The mean nearest-neighbour distance and shear modulus of 13 crystals that contain phosphorus were calculated with MACE-MPA-0 by means of MACE. The values are reported in the table below.

| crystal | mean nearest-neighbour distance (Å) | shear modulus (GPa) |
|---|---|---|
| Hg3P2 (Ia-3) | 2.5725 | 7 |
| GaInBiP (P3m1) | 2.6341 | 11 |
| In4SbP2N (R3m) | 2.4567 | 19 |
| Sn3P4 (P-43m) | 2.5629 | 24 |
| Mg2CdAsP (Pmm2) | 2.6762 | 25 |
| KZn4PO3 (P-6m2) | 2.1136 | 27 |
| BaFe2BiP (I4mm) | 2.5073 | 32 |
| LiMgP (Pnma) | 2.5629 | 33 |
| Al2Ga2InP5 (Cm) | 2.3983 | 41 |
| AlGa5As2P4 (Cm) | 2.3911 | 42 |
| Co3Ni3As4P2 (Cm) | 2.2645 | 63 |
| Sc2PN (P4/mmm) | 2.4825 | 86 |
| BP (zinc blende) | 1.9609 | 95 |

- In general, a higher shear modulus is accompanied by a smaller mean nearest-neighbour distance, although the relation is not strict.
- Comparison of Sc2PN with KZn4PO3 shows a departure from this pattern. The shear modulus of Sc2PN is higher (86 GPa compared with 27 GPa), whereas its mean nearest-neighbour distance is larger (2.4825 Å compared with 2.1136 Å).
- Among the crystals listed, Mg2CdAsP has the largest mean nearest-neighbour distance, at 2.6762 Å, whereas the smallest mean nearest-neighbour distance, 1.9609 Å, belongs to BP.